## Density, effective electron mass, minimum optical phonon frequency and band gap for a set of crystals of space group I-42m

The table lists 9 crystals of space group I-42m with their density, effective electron mass, minimum optical phonon frequency and band gap. We calculate all values with PBEsol in Quantum ESPRESSO 7.5.

| crystal | density (g/cm³) | electron mass (mₑ) | min. optical phonon at Γ (cm⁻¹) | band gap (eV) |
|---|---|---|---|---|
| CaLi2GeO4 | 3.68 | 0.47 | 180 | 4.25 |
| Rb3TaO8 | 4.75 | 1.31 | 32 | 3.22 |
| Al2GaBN4 | 4.22 | 0.38 | 263 | 2.97 |
| Na3NbO8 | 3.24 | 2.18 | -51 | 2.78 |
| Li3NbO8 | 3.19 | 0.88 | -55 | 2.48 |
| HfSn3O8 | 8.09 | 0.22 | -120 | 1.79 |
| MgCu2SiS4 | 3.51 | 0.23 | 82 | 1.65 |
| CaLi2PbO4 | 5.52 | 0.53 | 175 | 1.64 |
| Li3BiO4 | 5.12 | 0.47 | 187 | 1.40 |

The minimum optical phonon frequency of Al2GaBN4 is 263 cm⁻¹. This is the highest value here. The lowest value belongs to HfSn3O8, at -120 cm⁻¹. We find no clear link between the effective electron mass and the minimum optical phonon frequency in these crystals. The table lists some phonon frequencies as negative numbers. These are imaginary frequencies written with a minus sign. They show that the structure is not stable as given.